For this exercise we take 10 crystals that contain oxygen and tabulate their band gaps, values that were calculated with r2SCAN+rVV10 using VASP 6.6.1. Before these calculations, the structures were relaxed with rVV10, a different method. The mean atomic mass is simply obtained from the formula of each crystal, not from the calculations.

\begin{tabular}{lrrr}
\hline
crystal & structure & band gap (eV) & mean atomic mass (u) \\
\hline
AuO2 & rutile & 0.0 & 76.32 \\
ZnO & P4/nmm & 0.0 & 40.69 \\
AuO2 & Fd-3m & 0.0 & 76.32 \\
MgSnO2 & P4mm & 1.9 & 43.75 \\
PtSe2O5 & C2/c & 1.0 & 54.13 \\
CdSnO2 & Cmc2\_1 & 0.6 & 65.78 \\
NiO & P4/nmm & 0.0 & 37.35 \\
AuHO2 & Pmn2\_1 & 1.4 & 57.49 \\
ZnSnO2 & P4mm & 1.8 & 54.02 \\
WO2 & P6\_3/mmc & 1.0 & 71.95 \\
\hline
\end{tabular}

In this set of crystals, knowing the band gap tells us little about the mean atomic mass. If we split the table, the 3 crystals that contain tin come to a mean band gap of 1.4 eV, and the remaining ones to 0.5 eV.